You'll find 6 films that contain chromium listed below together with their work function, density of states near the Fermi level and maximum atomic spin moment, each calculated with PBEsol using SIESTA 5.4.2.

| crystal | crystal structure | film | work function (eV) | DOS within 0.2 eV of the Fermi level (states/eV per atom) | max. spin moment of an atom (μB) |
|---|---|---|---|---|---|
| Cr3SbP2(100) | – | 8 Å, Sb at the surface | 4.4 | 1.065 | 0.453 |
| TiCr2S4(001) | C2/m | 5.3 Å | 4.9 | 0.723 | 1.522 |
| Sr2CrO4(001) | I4/mmm | 6.4 Å | 2.2 | 0.422 | 1.742 |
| CrO2(100) | P4_2/mnm | 4.4 Å | 5.6 | 0.345 | 2.025 |
| CrAg2O2(10-10) | P-3m1 | 10.1 Å | 4.4 | 0.298 | 2.593 |
| ZrCrN2(110) | P4/mmm | 8.8 Å | 2.8 | 0.346 | 2.954 |

On the whole, crystals with a larger maximum atomic spin moment have a lower density of states near the Fermi level, though not without exceptions. The trend breaks down for ZrCrN2(110) and CrO2(100). Although ZrCrN2(110) has the larger maximum atomic spin moment of the two (2.954 μB and 2.025 μB), its density of states near the Fermi level is higher than that of CrO2(100) (0.346 states/eV per atom and 0.345 states/eV per atom). ZrCrN2(110) has the largest maximum atomic spin moment in the table, at 2.954 μB, and Cr3SbP2(100) the smallest, at 0.453 μB.